## Calculated longitudinal speed of sound, maximum zone-centre phonon frequency without LO shift, elastic constant C13 and elastic constant C12 for crystals of space group P6_3/mmc

The table below lists the longitudinal speed of sound, maximum zone-centre phonon frequency without LO shift, elastic constant C13 and elastic constant C12 of 11 crystals of space group P6_3/mmc. All values were calculated with SevenNet-l3i5 in SevenNet 0.13.0.

```
crystal    longitudinal speed of sound (km/s)  max. phonon at Γ, no LO shift (cm⁻¹)  C13 (GPa)  C12 (GPa)
GaInCu2O5                               5.477                                550.21      121.8        131
BaTiTe3                                 2.849                                194.31       26.6         39
Ta2Al3Ni                                5.238                                610.90       98.1         98
Ta2Al3C4                                6.036                                858.22      123.6        239
Ta2Al3Ir                                4.814                                595.89      143.8        141
YGaO3                                   6.841                                661.18      141.4        111
CoIrSi                                  5.470                                368.74      214.6        257
YGaPt2                                  3.659                                162.27       89.4        127
Ta2Al3Rh                                5.006                                576.24      118.9        123
ScZn4InO7                               6.116                                626.56       83.6        126
NaLiSe2                                 2.857                                270.06        9.7         26
```

Crystals with a higher maximum zone-centre phonon frequency without LO shift mostly have a higher longitudinal speed of sound as well, although this is a tendency and not a strict rule. An exception is Ta2Al3Ir: its maximum zone-centre phonon frequency without LO shift is higher than that of CoIrSi (595.89 cm⁻¹ against 368.74 cm⁻¹), yet its longitudinal speed of sound is lower (4.814 km/s against 5.470 km/s). Likewise, Ta2Al3Ni does not follow the pattern when it is compared with GaInCu2O5. With 610.90 cm⁻¹ for Ta2Al3Ni and 550.21 cm⁻¹ for GaInCu2O5, Ta2Al3Ni has the higher maximum zone-centre phonon frequency without LO shift, but its longitudinal speed of sound is lower (5.238 km/s against 5.477 km/s). Looking at the maximum zone-centre phonon frequency without LO shift, the two ends of the range are Ta2Al3C4 with 858.22 cm⁻¹ and YGaPt2 with 162.27 cm⁻¹. For the crystals that contain aluminium, 4 in total, the mean maximum zone-centre phonon frequency without LO shift is 660.31 cm⁻¹. For the rest it is 404.76 cm⁻¹.